The table lists the density of states near the Fermi level and work function of 7 films that contain tantalum, calculated with r2SCAN in VASP 6.6.1. The geometries come from an earlier relaxation with another method, PBEsol.

```
crystal,crystal structure,film,DOS within 0.2 eV of the Fermi level (states/eV per atom),work function (eV)
TaNbN(11-20),P3m1,7.7 Å,0.550,3.623
Ta2NbSi6(001),C222,19.7 Å,0.523,4.152
TaAlRu2(110),P4/mmm,8.7 Å,0.521,4.705
TaAlCo2(110),P4/mmm,5.9 Å,0.747,4.529
TaSi3C4(11-20),P3m1,4.7 Å,0.175,4.671
HfTa(11-20),R-3m,10.6 Å,1.224,3.400
TaMo(100),Cmmm,9.6 Å,1.129,3.843
```

At 4.705 eV, the work function of TaAlRu2(110) is the largest. At 3.400 eV, that of HfTa(11-20) is the smallest. As a tendency, the work function is smaller where the density of states near the Fermi level is higher. TaAlRu2(110) and TaSi3C4(11-20) go against it. Although the density of states near the Fermi level of TaAlRu2(110) (0.521 states/eV per atom) is higher than that of TaSi3C4(11-20) (0.175 states/eV per atom), its work function (4.705 eV) is larger than the 4.671 eV of TaSi3C4(11-20).